**Crystals of space group P-4m2: elastic constant C33 and Debye temperature**

For 13 crystals of space group P-4m2, the elastic constant C33 and Debye temperature were calculated with Stillinger-Weber, using LAMMPS, and are collected in the table that follows. The mean atomic mass in the table is not a result of the calculations. It follows directly from the chemical formula.

| crystal | mean atomic mass (u) | C33 (GPa) | elastic Debye temperature (K) |
|---|---|---|---|
| Zn2TeS | 72.6 | 104.98 | 301 |
| Zn2TeSe | 84.3 | 101.62 | 272 |
| Zn6Te5S | 88.5 | 82.39 | 232 |
| Zn3HgSe4 | 89.1 | 85.45 | 231 |
| ZnCd2HgSe4 | 100.8 | 82.97 | 229 |
| ZnHgS2 | 82.5 | 99.48 | 225 |
| Cd6Te5S | 112.0 | 68.70 | 204 |
| ZnHgSe2 | 106.0 | 79.34 | 203 |
| ZnCdTe2 | 108.2 | 66.72 | 197 |
| HgZnTe2 | 130.3 | 63.31 | 164 |
| HgCdTe2 | 142.1 | 59.77 | 161 |
| Hg6Te5S | 156.1 | 60.57 | 145 |
| Hg4Te3Se | 158.0 | 59.38 | 144 |

The elastic constant C33 is highest for Zn2TeS, which reaches 104.98 GPa, and lowest for Hg4Te3Se, which has 59.38 GPa. A higher mean atomic mass is generally accompanied by a lower elastic constant C33 in this table. The tendency does not hold in every case. Compare Zn2TeSe and ZnHgS2: the former has the higher mean atomic mass (84.3 u against 82.5 u), but its elastic constant C33 is higher (101.62 GPa against 99.48 GPa). The mean elastic constant C33 is 85.14 GPa among the 9 crystals that contain zinc and 62.11 GPa among the rest.